Crystals of space group Fm-3m that contain oxygen: elastic constant C12, elastic constant C11, lattice parameter a and Young's modulus

We calculated the elastic constant C12, elastic constant C11, lattice parameter a and Young's modulus of 9 crystals of space group Fm-3m that contain oxygen with MACE-MPA-0, using MACE. The results are shown in the table below.

```
crystal,C12 (GPa),C11 (GPa),a (Å),Young's modulus (GPa)
Ba2SbPO6,106.6,174.5,8.21,129.1
Sr2ZnTeO6,88.9,182.4,8.07,156.5
Ba2FeBiO6,80.1,186.7,8.40,160.8
BaSrPb2O6,53.7,203.5,8.64,139.6
Ba2HfTiO6,102.1,281.8,8.23,242.1
K2NbSbO6,59.8,327.1,8.06,262.3
KLaTi2O6,108.4,329.0,7.85,265.4
LuAl2BiO6,131.8,332.6,7.48,304.9
NaTiTa2O6,93.6,396.0,7.97,171.0
```

The elastic constant C11 and the Young's modulus tend to go together here. In most cases, a crystal whose elastic constant C11 is higher also has a Young's modulus that is higher, although there can be exceptions. NaTiTa2O6 does not follow this pattern. Its elastic constant C11 of 396.0 GPa is higher than the 327.1 GPa of K2NbSbO6, yet its Young's modulus, 171.0 GPa, is lower than that of K2NbSbO6 (262.3 GPa). If we pick out the 4 crystals that contain barium, their mean Young's modulus comes to 167.9 GPa. The others have a mean Young's modulus of 232.0 GPa.